Data set on crystals of space group R-3m that contain bromine, with band gaps

SCAN calculations in VASP 6.6.1 gave the band gaps listed here for 7 crystals of space group R-3m that contain bromine. These calculations used structures relaxed previously with PBE. The mean atomic mass was not calculated but followed from the formula.

| crystal | band gap (eV) | mean atomic mass (u) |
|---|---|---|
| Sn8Sb4Br3Cl | 0.00 | 107.0 |
| SrCaBr4 | 4.62 | 74.6 |
| Cs4NbInBr12 | 0.75 | 94.3 |
| CsKBr2 | 4.75 | 83.0 |
| Sn8Sb4BrCl3 | 0.00 | 101.4 |
| Cs4NbTlBr12 | 0.81 | 99.3 |
| Sn2SbBr | 0.00 | 109.8 |

Where the band gap was larger, the mean atomic mass was mostly lower. The comparison of CsKBr2 with SrCaBr4 ran the other way. With 4.75 eV against 4.62 eV, CsKBr2 had the larger band gap, yet its mean atomic mass of 83.0 u was higher than the 74.6 u of SrCaBr4. The 3 crystals that contain tin had a mean band gap of 0.00 eV, the others one of 2.73 eV.